## Table of maximum shift of a host atom and gap between filled and empty levels: point defects in crystals that contain selenium

The table below gives the maximum shift of a host atom and gap between filled and empty levels of 8 point defects in crystals that contain selenium. All values were calculated with GFN1-xTB in tblite.

```
crystal,crystal structure,defect,max. shift of a host atom (Å),gap between filled and empty levels (eV)
MoSeS,P-3m1,"H interstitial, +3.6% biaxial strain in the (0001) plane, cell of 25 atoms",0.1,0.00
WMoSe2S2,P-6m2,"Se vacancy, −1.5% biaxial strain in the (0001) plane, cell of 23 atoms",0.2,0.59
Mo5Te2Se8,–,"Te vacancy (site 2 of 2), sheet, cell of 29 atoms",0.4,0.54
WSeS,Cm,"W vacancy (next to 1 S and 5 Se), cell of 23 atoms",0.5,0.00
ZrSeS,–,"Zr vacancy (next to 2 S and 4 Se), sheet, cell of 35 atoms",0.7,0.84
WSe2,P6_3/mmc,"Li interstitial, −4.5% biaxial strain in the (0001) plane, cell of 25 atoms",0.9,0.00
WMoSe4,Pmmn,"Mo interstitial, cell of 25 atoms",1.3,0.00
W2SeS3,P3m1,"O interstitial, cell of 37 atoms",1.5,0.66
```

Sorting the crystals by maximum shift of a host atom does not bring the gap between filled and empty levels into any recognisable order.